**Calculated effective hole mass and minimum direct gap of crystals that contain nitrogen**

For 9 crystals that contain nitrogen, the effective hole mass and minimum direct gap were computed with mBJ. The program used was VASP. The table summarises the results. Before these calculations were made, the structures were relaxed with PBEsol. Unlike the other columns, the mean atomic mass does not come from the calculations but from the formula of each crystal.

```
crystal	mean atomic mass (u)	hole mass (mₑ)	minimum direct gap (eV)
YSc3InN5 (I4mm)	40.86	0.4	1.112
YSc5GaN7 (Cm)	34.39	0.5	1.899
CdGeN2 (R-3m)	53.26	0.7	1.986
Al2GaIn2N5 (R3m)	42.34	0.7	1.693
LiGeNO (Pca2_1)	27.39	1.1	4.994
LiSnNO (Pca2_1)	38.91	1.2	2.858
Mg2SiSnN4 (I-4)	31.43	1.3	3.576
Hf5GeN8 (Pm)	76.94	2.5	2.335
Si2N2O (Cmc2_1)	20.04	2.8	6.778
```

The table suggests a connection between minimum direct gap and effective hole mass. Crystals with a larger minimum direct gap usually show a larger effective hole mass as well. The trend does not hold for LiGeNO and Hf5GeN8. Although the minimum direct gap of LiGeNO is larger (4.994 eV compared with 2.335 eV), its effective hole mass of 1.1 mₑ is smaller than the 2.5 mₑ of Hf5GeN8. The effective hole mass ranges from 0.4 mₑ for YSc3InN5 to 2.8 mₑ for Si2N2O.